Band gaps for crystals that contain phosphorus

The table holds calculated band gaps. It covers 15 crystals that contain phosphorus. The method is mBJ, and the program is VASP. Geometries were taken from an r2SCAN relaxation done beforehand. The column of mean atomic mass comes from the chemical formula alone.

```
crystal         structure  band gap (eV)  mean atomic mass (u)
Zn2PHSe5              P-1            2.4                 61.96
ScNiP        half-Heusler            0.6                 44.87
CdSiP2              I-42d            2.1                 50.61
Ga4PN3                 Pm            0.6                 43.99
Al2AsP               P3m1            2.3                 39.96
Zn2SiGeP4              Pc            1.8                 44.42
In4AsPN2            I-42m            0.0                 74.15
Ag6AsPS6               R3            1.8                 67.53
LiZnP        half-Heusler            2.0                 34.43
AlP              P4_2/mnm            2.6                 28.98
AlGa2P3             I-4m2            2.4                 43.23
Al3Ga2P5              R3m            2.4                 37.53
TaNb3P4                C2            0.0                 72.95
Ga3As2P            Cmc2_1            1.8                 65.00
Mg2GeSnAs3P            P1            1.7                 61.96
```

The band gaps mostly run against the mean atomic masses. A crystal with a higher mean atomic mass usually has a smaller band gap. Zn2PHSe5 and Ga4PN3 are one exception to this. The mean atomic mass of Zn2PHSe5 is higher (61.96 u against 43.99 u). Its band gap is larger (2.4 eV against 0.6 eV). ScNiP and Zn2SiGeP4 share almost the same mean atomic mass: 44.87 u against 44.42 u. Their band gap differs clearly: 0.6 eV against 1.8 eV. The mean band gap is 2.4 eV for the 4 crystals that contain aluminium. For the remaining crystals it is 1.3 eV.